Crystals of space group Pmm2: mean nearest-neighbour distance, longitudinal speed of sound and estimated Vickers hardness

The table lists the mean nearest-neighbour distance, longitudinal speed of sound and estimated Vickers hardness of 8 crystals of space group Pmm2. All values were calculated with PBEsol in VASP 6.6.1.

```
crystal       mean nearest-neighbour distance (Å)  longitudinal speed of sound (km/s)  estimated Vickers hardness (GPa)
Si7C                                       2.1322                                8.81                                10
Ga4SbAs3                                   2.4755                                4.59                                 6
AlIn5As5P                                  2.5564                                4.32                                 4
In4As3P                                    2.5951                                4.18                                 4
In3BAs2P2                                  2.3131                                4.50                                 4
Al2In2Sb3As                                2.6504                                4.14                                 4
GaIn3Sb4                                   2.7394                                3.60                                 3
AlGaIn2SbAs3                               2.5426                                4.34                                 5
```

The longitudinal speed of sound tends to fall as the mean nearest-neighbour distance rises. Some crystals do not follow this. Ga4SbAs3 has a larger mean nearest-neighbour distance than In3BAs2P2, at 2.4755 Å against 2.3131 Å. Yet its longitudinal speed of sound is higher, at 4.59 km/s against 4.50 km/s. The mean nearest-neighbour distance ranges from 2.1322 Å for Si7C to 2.7394 Å for GaIn3Sb4.